# Gap between filled and empty levels and maximum atomic spin moment of point defects in crystals that contain boron

The 8 point defects in crystals that contain boron in the table below were treated with LAK in VASP 6.6.1, and their calculated gap between filled and empty levels and maximum atomic spin moment are listed. All calculations were carried out on structures relaxed beforehand with PBEsol.

| crystal | crystal structure | defect | gap between filled and empty levels (eV) | max. spin moment of an atom (μB) |
|---|---|---|---|---|
| AlGa2BN4 | Pm | B vacancy, cell of 31 atoms | 0.7 | 0.545 |
| MgTiB2O6 | R-3 | Bi-doped, cell of 40 atoms | 0.5 | 0.147 |
| FeBO3 | R-3c | Fe vacancy, cell of 39 atoms | 0.9 | 4.163 |
| Al3GaB2N6 | Cm | B vacancy (site 2 of 2), cell of 35 atoms | 0.0 | 0.440 |
| AlB5N6 | R3 | O-doped, cell of 48 atoms | 2.3 | 0.374 |
| BP | zinc blende | P vacancy, cell of 31 atoms | 0.0 | 0.112 |
| GdB3O6 | C2/c | Y-doped, cell of 40 atoms | 5.3 | 6.706 |
| BN | wurtzite | Hg-doped, cell of 36 atoms | 0.0 | 0.167 |

A larger maximum atomic spin moment is, on the whole, accompanied by a larger gap between filled and empty levels. The comparison of the B vacancy in AlGa2BN4 with O-doped AlB5N6 runs counter to this trend. Although the B vacancy in AlGa2BN4 has the larger maximum atomic spin moment of the two (0.545 μB against 0.374 μB), its gap between filled and empty levels is smaller (0.7 eV against 2.3 eV). The same holds for the B vacancy in Al3GaB2N6 relative to Bi-doped MgTiB2O6. Although the maximum atomic spin moment of the B vacancy in Al3GaB2N6 (0.440 μB) is larger than that of Bi-doped MgTiB2O6 (0.147 μB), the gap between filled and empty levels of the B vacancy in Al3GaB2N6 (0.0 eV) is smaller than that of Bi-doped MgTiB2O6 (0.5 eV).